## Maximum shift of a host atom and outward shift of the neighbours for point defects in crystals that contain silver

Below are maximum shift of a host atom and outward shift of the neighbours of 14 point defects in crystals that contain silver, all computed with PBEsol in the unnamed plane-wave code.

```
crystal,crystal structure,defect,max. shift of a host atom (Å),mean outward shift of neighbours (Å)
LiAg3,P6_3/mmc,"Li vacancy, +3% biaxial strain in the (0001) plane, cell of 23 atoms",0.028,-0.01
NiAg2Sn,P4/nmm,"Ag-on-Sn antisite, cell of 32 atoms",0.050,-0.01
ZnAgPt2,P4/mmm,"Zn-on-Pt antisite, cell of 32 atoms",0.093,-0.01
InAgSe2,I-42d,"Ag-on-In antisite, cell of 32 atoms",0.102,-0.04
Cu3Ag3Sn2,Pm,"Sn-on-Ag antisite (site 1 of 3), cell of 32 atoms",0.127,0.06
Cu5AgSn2,Pmm2,"Sn vacancy (site 2 of 2), cell of 31 atoms",0.134,-0.09
In4CuAg,I422,"In-on-Cu antisite, cell of 24 atoms",0.143,0.13
In2Ag3Au3,Pmm2,"In vacancy, cell of 31 atoms",0.263,-0.08
CuAgHgGeTe4,I-4,"Te-on-Ge antisite, cell of 32 atoms",0.286,0.28
Cu2AgSn,Cmcm,"Sn vacancy, cell of 31 atoms",0.301,-0.09
ScAgSn,P-62m,"Sc vacancy, cell of 26 atoms",0.312,-0.02
In2CuAgS4,P-4m2,"In-on-Cu antisite, cell of 32 atoms",0.360,0.27
CdAg2GeTe4,I-4,"Ge-on-Cd antisite, cell of 32 atoms",0.387,0.00
ScZrAgS4,Imma,"S vacancy (next to 1 Ag, 1 Sc and 2 Zr), cell of 27 atoms",1.812,-0.42
```

Maximum shift of a host atom ranges from 0.028 Å for the Li vacancy in LiAg3 to 1.812 Å for the S vacancy in ScZrAgS4. No clear link between maximum shift of a host atom and outward shift of the neighbours appears here.